# Table of mean nearest-neighbour distance, maximum zone-centre phonon frequency without LO shift and formation energy for crystals that contain hafnium

For 11 crystals that contain hafnium, we calculated the mean nearest-neighbour distance, maximum zone-centre phonon frequency without LO shift and formation energy with SevenNet-l3i5, using SevenNet. The results are collected in the table below.

| crystal | mean nearest-neighbour distance (Å) | max. phonon at Γ, no LO shift (cm⁻¹) | formation energy (eV/atom) |
|---|---|---|---|
| CaHfAl2O6 (Imm2) | 1.95 | 736.0 | -3.106 |
| HfNbW2N4 (P3m1) | 2.14 | 706.7 | -0.693 |
| Hf3SnO8 (I-42m) | 2.04 | 700.4 | -3.004 |
| ZrHfPb2O6 (Amm2) | 2.12 | 691.4 | -2.499 |
| Mg2HfGeO6 (R3) | 1.98 | 661.4 | -2.621 |
| HfNbCrN3 (P3m1) | 2.13 | 589.1 | -1.004 |
| Hf2Ti2Si3Ge (Pm) | 2.55 | 409.5 | -0.739 |
| Hf3P2S3 (P-62m) | 2.55 | 388.4 | -1.130 |
| Zr2Hf2Si3Ge (Pm) | 2.61 | 366.4 | -0.841 |
| HfTi2Pb3Se9 (Cmmm) | 2.62 | 279.6 | -0.714 |
| HfTiMo2 (P2/m) | 2.74 | 240.1 | -0.054 |

- The formation energy ranges from -3.106 eV/atom for CaHfAl2O6 to -0.054 eV/atom for HfTiMo2.
- Crystals with a higher formation energy mostly show a larger mean nearest-neighbour distance too, although not every pair need follow this.
- One exception is given by HfNbW2N4 and Zr2Hf2Si3Ge: the formation energy is higher for HfNbW2N4 (-0.693 eV/atom) than for Zr2Hf2Si3Ge (-0.841 eV/atom), while the mean nearest-neighbour distance is smaller for HfNbW2N4 (2.14 Å) than for Zr2Hf2Si3Ge (2.61 Å).

It should be kept in mind that calculations like these do not show whether each of these crystals can be made, and some have so far existed only on paper.